**Table of volume per atom, density and Young's modulus for crystals that contain gallium**

PET-OMAD-S calculations in UPET give the volume per atom, density and Young's modulus shown below for 9 crystals that contain gallium.

```
crystal           volume per atom (Å³)  density (g/cm³)  Young's modulus (GPa)
Y4GaPd4Bi (P4/m)                  21.2              8.3                  83.80
YAlGaN3 (C2/m)                    11.0              5.7                 172.97
Ga6Sb5P (Cm)                      26.9              5.4                  71.23
Ga5SbAs4 (I-4m2)                  23.8              5.4                  88.21
Ga3AsP2 (Imm2)                    20.9              4.6                 106.51
AlGaSbP (Cm)                      24.2              4.3                  84.68
GaP (P4_2/mnm)                    21.2              3.9                  90.17
Al5GaAs5P (Pm)                    22.4              3.8                  94.23
GaB12C2 (R-3m)                     7.8              3.2                 415.97
```

Broadly, a crystal with a larger volume per atom has a lower Young's modulus. Compared with Y4GaPd4Bi, Ga5SbAs4 has a larger volume per atom (23.8 Å³, 21.2 Å³) and still a higher Young's modulus (88.21 GPa, 83.80 GPa). The highest Young's modulus belongs to GaB12C2 (415.97 GPa), the lowest to Ga6Sb5P (71.23 GPa).